The 6 crystals of space group R-3m in the table below were treated with rMS-RPBEl in VASP, and their calculated formation energy, density of states near the Fermi level and lattice parameter a are listed.

```
crystal   formation energy (eV/atom)  DOS within 0.2 eV of the Fermi level (states/eV per atom)  a (Å)
Ta3Mo2                         -0.16                                                       0.73  4.524
Ti3Mo2                         -0.10                                                       1.23  4.504
Ti3Co4Ag                       -0.25                                                       0.80  4.175
Ti3Co4Pt                       -0.46                                                       0.72  4.140
Ti3Co4Rh                       -0.38                                                       0.75  4.118
Ti3Co4Cu                       -0.33                                                       0.77  4.106
```

- The formation energy and the lattice parameter a broadly increase together across the table.
- Ti3Co4Cu and Ti3Co4Pt depart from this pattern: with -0.33 eV/atom against -0.46 eV/atom, Ti3Co4Cu has the higher formation energy, yet its lattice parameter a of 4.106 Å is smaller than the 4.140 Å found for Ti3Co4Pt.
- The largest lattice parameter a in the table is that of Ta3Mo2 (4.524 Å), and the smallest is that of Ti3Co4Cu (4.106 Å).